Minimum direct gap and ionisation energy in a set of films with (11-20) faces

The table below lists the minimum direct gap and ionisation energy of 14 films with (11-20) faces, all calculated with revPBE in SIESTA 5.4.2. The structures we used were relaxed beforehand with a different method, PBE.

| crystal | crystal structure | film | minimum direct gap (eV) | ionisation energy (eV) |
|---|---|---|---|---|
| AlGaIn2Sb4(11-20) | R3m | 9.1 Å | 1.0 | 4.457 |
| BaCd2BiSb(11-20) | P3m1 | 7.4 Å | 0.5 | 3.322 |
| LiTaO3(11-20) | R3c | 7.8 Å | 3.1 | 6.726 |
| Ga3Sb2As(11-20) | P3m1 | 8.6 Å | 1.0 | 4.495 |
| CsRbI2(11-20) | R-3m | 8.1 Å | 3.6 | 4.511 |
| BaCaGa4P4(11-20) | P-3m1 | 3.9 Å | 0.9 | 2.925 |
| Al4InSb5(11-20) | R3m | 4.5 Å | 1.6 | 4.845 |
| Al2Ga3P5(11-20) | R3m | 7.8 Å | 1.7 | 5.318 |
| Al4SbAsP2(11-20) | R3m | 10.1 Å | 0.9 | 4.740 |
| SiGe3(11-20) | P3m1 | 10.0 Å, H-capped | 1.4 | 4.479 |
| ScAlMgO4(11-20) | R3m | 8.2 Å | 3.8 | 5.386 |
| LiAlO2(11-20) | R-3m | 4.2 Å | 2.6 | 5.131 |
| YScInN3(11-20) | P3m1 | 6.7 Å | 1.0 | 3.371 |
| Sc2SeC(11-20) | R-3m | 3.5 Å | 1.7 | 3.983 |

- Of all the crystals in the table, ScAlMgO4(11-20) has the largest minimum direct gap (3.8 eV) and BaCd2BiSb(11-20) the smallest (0.5 eV).
- Most of the time, the crystals whose ionisation energy is higher are also the ones whose minimum direct gap is larger.
- One case that goes against this is Al4SbAsP2(11-20) compared with Sc2SeC(11-20). With an ionisation energy of 4.740 eV against 3.983 eV, Al4SbAsP2(11-20) has the higher ionisation energy, but its minimum direct gap of 0.9 eV is smaller than the 1.7 eV of Sc2SeC(11-20).
- If we only looked at the ionisation energy, AlGaIn2Sb4(11-20) and CsRbI2(11-20) would seem alike (4.457 eV and 4.511 eV), but the minimum direct gap separates them clearly (1.0 eV against 3.6 eV).